### Surface energy and mean nearest-neighbour distance across a set of films that contain magnesium

The table gives calculated values of the surface energy and mean nearest-neighbour distance for 18 films that contain magnesium. The calculations were done in MACE 0.3.16 with MACE-MPA-0.

| crystal | crystal structure | film | surface energy (J/m²) | mean nearest-neighbour distance (Å) |
|---|---|---|---|---|
| Mg2CdAu(110) | Heusler | 7.1 Å | 0.574 | 2.881 |
| MgHf2O5(001) | Cmcm | 5.2 Å | 1.674 | 1.947 |
| MgZn2CdO4(010) | Amm2 | 8.0 Å | 1.723 | 1.873 |
| MgZn3O4(11-20) | P3m1 | 8.1 Å | 1.041 | 1.950 |
| LaMg(110) | CsCl type | 14.0 Å | 0.683 | 3.412 |
| MgGeN2(11-20) | P3m1 | 12.8 Å | 1.208 | 1.877 |
| Mg4InSb(11-20) | R-3m | 9.5 Å | 0.477 | 2.902 |
| TmMg3(111) | Cu3Au type | 5.4 Å | 0.741 | 3.152 |
| MgBeHgS3(11-20) | P3m1 | 3.9 Å | 0.178 | 2.227 |
| MgWO4(010) | P2/c | 11.5 Å | 0.622 | 1.904 |
| Mg2ZnCdO4(11-20) | P3m1 | 5.0 Å | 1.012 | 1.966 |
| MgZnSeS(11-20) | R3m | 10.0 Å | 0.393 | 2.405 |
| MgZn5O6(10-10) | P31m | 9.9 Å | 0.926 | 1.956 |
| MgCdTe2(11-20) | R3m | 7.0 Å | 0.244 | 2.786 |
| MgZnO2(11-20) | P-6m2 | 8.8 Å | 1.029 | 1.989 |
| MgTiCu2O4(010) | C2/m | 7.6 Å | 0.935 | 1.868 |
| MgZnSe2(11-20) | P3m1 | 6.2 Å | 0.375 | 2.468 |
| Mg2SiO4(010) | Pbam | 4.4 Å | 1.596 | 1.829 |

When the crystals are compared, those with a larger mean nearest-neighbour distance usually show a lower surface energy, though there may be exceptions. LaMg(110) departs from this tendency: its mean nearest-neighbour distance is larger than that of MgBeHgS3(11-20) (3.412 Å against 2.227 Å), yet its surface energy is higher (0.683 J/m² against 0.178 J/m²). The mean nearest-neighbour distance ranges from 1.829 Å for Mg2SiO4(010) up to 3.412 Å for LaMg(110).